# The band gaps of crystals of four elements

For 7 crystals of four elements we tabulate the band gaps. These are computed results, obtained with r2SCAN using VASP 6.6.1. The crystal structures had been relaxed beforehand with a different method, PBEsol. The mean atomic mass is simply read off from the formula of each crystal, not obtained from the calculations.

<table>
<tr><th>crystal</th><th>structure</th><th>mean atomic mass (u)</th><th>band gap (eV)</th></tr>
<tr><td>ZrHfCrN3</td><td>P3m1</td><td>60.6</td><td>0.0</td></tr>
<tr><td>SrZr2SnO6</td><td>P4/mmm</td><td>48.5</td><td>3.3</td></tr>
<tr><td>CdPbSeS</td><td>Pmm2</td><td>107.7</td><td>0.0</td></tr>
<tr><td>MgZnSi2N4</td><td>Pc</td><td>25.2</td><td>4.1</td></tr>
<tr><td>ScGaIn2O6</td><td>P-6m2</td><td>44.0</td><td>2.5</td></tr>
<tr><td>Ti2WMoSi4</td><td>Pmm2</td><td>61.0</td><td>0.0</td></tr>
<tr><td>NaLiAl2Se4</td><td>C222_1</td><td>50.0</td><td>3.2</td></tr>
</table>

The band gap and the mean atomic mass tend to move in opposite directions: a larger band gap mostly goes with a lower mean atomic mass. One case running against this is SrZr2SnO6, whose band gap (3.3 eV) exceeds that of ScGaIn2O6 (2.5 eV) while its mean atomic mass (48.5 u) is higher than that of ScGaIn2O6 (44.0 u).